# Crystals that contain phosphorus and their calculated static permittivity, formation energy and longitudinal speed of sound

For 17 crystals that contain phosphorus, the table gives the static permittivity, formation energy and longitudinal speed of sound as obtained from PBEsol calculations carried out with VASP.

```json
[
  {"crystal": "Au6AsPS6 (R3)", "static relative permittivity": 12.17, "formation energy (eV/atom)": -0.055, "longitudinal speed of sound (km/s)": 2.40},
  {"crystal": "KPH2SeO3 (Cm)", "static relative permittivity": 6.87, "formation energy (eV/atom)": -1.545, "longitudinal speed of sound (km/s)": 3.91},
  {"crystal": "Ga3As2PO12 (C2)", "static relative permittivity": 6.28, "formation energy (eV/atom)": -1.764, "longitudinal speed of sound (km/s)": 4.04},
  {"crystal": "CaMg2AsP (P3m1)", "static relative permittivity": 15.26, "formation energy (eV/atom)": -0.954, "longitudinal speed of sound (km/s)": 6.15},
  {"crystal": "MgCdSi2P4 (I-4)", "static relative permittivity": 12.24, "formation energy (eV/atom)": -0.311, "longitudinal speed of sound (km/s)": 6.37},
  {"crystal": "Li6AsPO8 (Pm)", "static relative permittivity": 5.67, "formation energy (eV/atom)": -2.236, "longitudinal speed of sound (km/s)": 6.60},
  {"crystal": "Al2AsP (Pmn2_1)", "static relative permittivity": 11.14, "formation energy (eV/atom)": -0.500, "longitudinal speed of sound (km/s)": 6.61},
  {"crystal": "Al2AsP (Cm)", "static relative permittivity": 11.06, "formation energy (eV/atom)": -0.500, "longitudinal speed of sound (km/s)": 6.66},
  {"crystal": "Al4GaInP6 (C222)", "static relative permittivity": 11.40, "formation energy (eV/atom)": -0.477, "longitudinal speed of sound (km/s)": 6.73},
  {"crystal": "BPSO3 (P1)", "static relative permittivity": 6.14, "formation energy (eV/atom)": -1.806, "longitudinal speed of sound (km/s)": 6.79},
  {"crystal": "GaAlP2 (P-4m2)", "static relative permittivity": 11.61, "formation energy (eV/atom)": -0.486, "longitudinal speed of sound (km/s)": 6.83},
  {"crystal": "Al3AsP2 (P3m1)", "static relative permittivity": 10.86, "formation energy (eV/atom)": -0.520, "longitudinal speed of sound (km/s)": 7.02},
  {"crystal": "Al3AsP2 (P-4m2)", "static relative permittivity": 10.86, "formation energy (eV/atom)": -0.522, "longitudinal speed of sound (km/s)": 7.03},
  {"crystal": "Al4AsP3 (Pm)", "static relative permittivity": 10.92, "formation energy (eV/atom)": -0.536, "longitudinal speed of sound (km/s)": 7.17},
  {"crystal": "Al4AsP3 (Amm2)", "static relative permittivity": 10.79, "formation energy (eV/atom)": -0.535, "longitudinal speed of sound (km/s)": 7.23},
  {"crystal": "Al6AsP5 (Cm)", "static relative permittivity": 10.70, "formation energy (eV/atom)": -0.549, "longitudinal speed of sound (km/s)": 7.44},
  {"crystal": "B12SbP (R3m)", "static relative permittivity": 8.51, "formation energy (eV/atom)": -0.106, "longitudinal speed of sound (km/s)": 10.56}
]
```

There is a general tendency in the table for the static permittivity to be higher when the formation energy is higher. An exception is found in B12SbP and CaMg2AsP, where the crystal with the higher formation energy, B12SbP (-0.106 eV/atom against -0.954 eV/atom), has the lower static permittivity, 8.51 against 15.26.